Calculated lattice parameter a and band gap of crystals of space group Fd-3m that contain sulfur

For 6 crystals of space group Fd-3m that contain sulfur, the lattice parameter a and band gap are given in the following table. The values were obtained from calculations with LDA in VASP.

```
crystal,a (Å),band gap (eV)
K3NaS2,13.9029,1.669
SnS2,10.2521,0.921
NaAu3S2,12.2808,0.163
HfS2,10.0855,0.229
NaAg3S2,12.0274,1.015
NaLi3S2,11.5114,3.191
```

A clear link between lattice parameter a and band gap is not apparent in this set of crystals. Of all crystals in the table, K3NaS2 has the largest lattice parameter a, 13.9029 Å, while HfS2 has the smallest lattice parameter a, 10.0855 Å.